Crystals of two elements: volume per atom and Debye temperature

Each of the 10 crystals of two elements below appears with its volume per atom and Debye temperature, computed with SevenNet-l3i5 in SevenNet 0.13.0.

| crystal | structure | volume per atom (Å³) | elastic Debye temperature (K) |
|---|---|---|---|
| Co5B2 | C2/c | 9.2 | 502 |
| Co5Rh | C2/m | 11.4 | 433 |
| NiMo | P2/m | 13.3 | 309 |
| SiO2 | P3_221 | 13.4 | 552 |
| Zn3Mo | Cu3Au type | 14.7 | 280 |
| PdRu | P-3m1 | 14.8 | 309 |
| NiP2 | C2/c | 14.8 | 445 |
| ZrPt3 | Cu3Au type | 16.7 | 260 |
| CuI | wurtzite | 27.9 | 171 |
| SrHg | CsCl type | 32.5 | 150 |

Where the volume per atom is larger, the Debye temperature is in most cases lower. Compared with NiMo, NiP2 has the larger volume per atom (14.8 Å³ against 13.3 Å³), but its Debye temperature, 445 K, is higher than the 309 K of NiMo. For Zn3Mo and NiP2, the volume per atom is nearly identical (14.7 Å³, 14.8 Å³), while the Debye temperature is 280 K and 445 K respectively.